What we had here were 10 crystals that contain oxygen, and for each of them we calculated the formation energy, Young's modulus and bulk modulus with MACE-MPA-0+D3(BJ), using MACE 0.3.16.

<table>
<tr><th>crystal</th><th>formation energy (eV/atom)</th><th>Young's modulus (GPa)</th><th>bulk modulus (GPa)</th></tr>
<tr><td>NaLiN2O6 (R-3)</td><td>-1.193</td><td>52.5</td><td>39.3</td></tr>
<tr><td>Ti4SN4O (Cm)</td><td>-1.550</td><td>41.9</td><td>26.5</td></tr>
<tr><td>TaPb2BiO6 (C2/m)</td><td>-1.951</td><td>104.8</td><td>128.6</td></tr>
<tr><td>MgGa2In2CdO8 (Pm)</td><td>-1.965</td><td>123.3</td><td>144.9</td></tr>
<tr><td>Sr2SnPbO6 (Fm-3m)</td><td>-2.159</td><td>174.2</td><td>135.1</td></tr>
<tr><td>Y2BiSb3Br2O8 (I4mm)</td><td>-2.258</td><td>121.1</td><td>90.5</td></tr>
<tr><td>Al2TeO6 (Cmmm)</td><td>-2.331</td><td>287.4</td><td>204.3</td></tr>
<tr><td>TiO2 (I4_1/amd)</td><td>-3.219</td><td>148.9</td><td>181.1</td></tr>
<tr><td>PrSc3B4O12 (R32)</td><td>-3.244</td><td>115.9</td><td>143.5</td></tr>
<tr><td>YScO3 (R32)</td><td>-3.723</td><td>185.0</td><td>154.5</td></tr>
</table>

When we lined up bulk modulus against Young's modulus, the crystals with a higher bulk modulus mostly had a higher Young's modulus too, though not in every case. MgGa2In2CdO8 and Sr2SnPbO6 were among the cases that broke the trend. With 144.9 GPa, MgGa2In2CdO8 had a bulk modulus that was higher than the 135.1 GPa of Sr2SnPbO6, and still its Young's modulus of 123.3 GPa was lower than the 174.2 GPa of Sr2SnPbO6. Of all the crystals, Al2TeO6 had the highest Young's modulus, 287.4 GPa, and Ti4SN4O had the lowest Young's modulus, 41.9 GPa.

The calculations said nothing about whether all of these crystals can be made. A few of them exist only on paper.